Computed minimum direct gaps for a set of crystals that contain germanium

I calculated the minimum direct gaps of 8 crystals that contain germanium with PW91, using GPAW, and the values are collected below. Before these calculations, the structures were relaxed with PBE. The mean atomic mass requires no calculation beyond the formula itself.

```
crystal     structure  mean atomic mass (u)  minimum direct gap (eV)
Ge3SnSe2S2       Imm2                 69.83                     0.48
Ge3Sn3N8           R3                 49.01                     0.49
Ge2SnTe2S          Cm                 91.87                     0.61
GeSe4C             Cc                 66.75                     1.19
SiGeSn2O8         I-4                 38.84                     1.31
Hf3GeO8          Cmmm                 61.34                     2.37
SiGeO4           Cmmm                 27.45                     2.69
Hf2SiGeO8         I-4                 48.81                     4.55
```

The minimum direct gap ranges from 0.48 eV for Ge3SnSe2S2 to 4.55 eV for Hf2SiGeO8. Most crystals with a higher mean atomic mass have a smaller minimum direct gap. An exception to this tendency: GeSe4C has a mean atomic mass of 66.75 u, above the 49.01 u of Ge3Sn3N8, but its minimum direct gap (1.19 eV) is larger than that of Ge3Sn3N8 (0.49 eV).